The following table gives 8 crystals of space group Pm together with their density, lattice parameter b, volume per atom and density of states near the Fermi level, as obtained from r2SCAN+SOC calculations run in the unnamed code.

\begin{tabular}{lrrrr}
\hline
crystal & density (g/cm³) & b (Å) & volume per atom (Å³) & DOS within 0.2 eV of the Fermi level (states/eV per atom) \\
\hline
ZrHfTi2Si4 & 6.19 & 3.707 & 16.021 & 0.3 \\
HfTi2WSi4 & 7.90 & 3.696 & 14.980 & 0.5 \\
HfTi2NiSi4 & 6.09 & 3.695 & 15.182 & 0.5 \\
HfTi2MoSi4 & 6.66 & 3.682 & 15.047 & 0.5 \\
Ta2NbCN2 & 11.74 & 2.925 & 11.662 & 0.2 \\
Ta2RuCN2 & 12.15 & 2.922 & 11.458 & 0.5 \\
Ta2WCN2 & 14.36 & 2.886 & 11.289 & 0.1 \\
Ta2VCN2 & 11.54 & 2.843 & 10.861 & 0.3 \\
\hline
\end{tabular}

The volume per atom follows the lattice parameter b fairly well here. In most pairs of crystals, the one with the larger lattice parameter b also has the larger volume per atom. One exception is worth pointing out: HfTi2WSi4 has a larger lattice parameter b than HfTi2NiSi4 (3.696 Å against 3.695 Å), but its volume per atom is smaller, 14.980 Å³ compared with 15.182 Å³. Taking the mean lattice parameter b of the 4 crystals that contain tantalum gives 2.894 Å, and the same mean for all the others gives 3.695 Å. Of all the crystals in the table, ZrHfTi2Si4 has the largest lattice parameter b, at 3.707 Å, and Ta2VCN2 the smallest lattice parameter b, at 2.843 Å.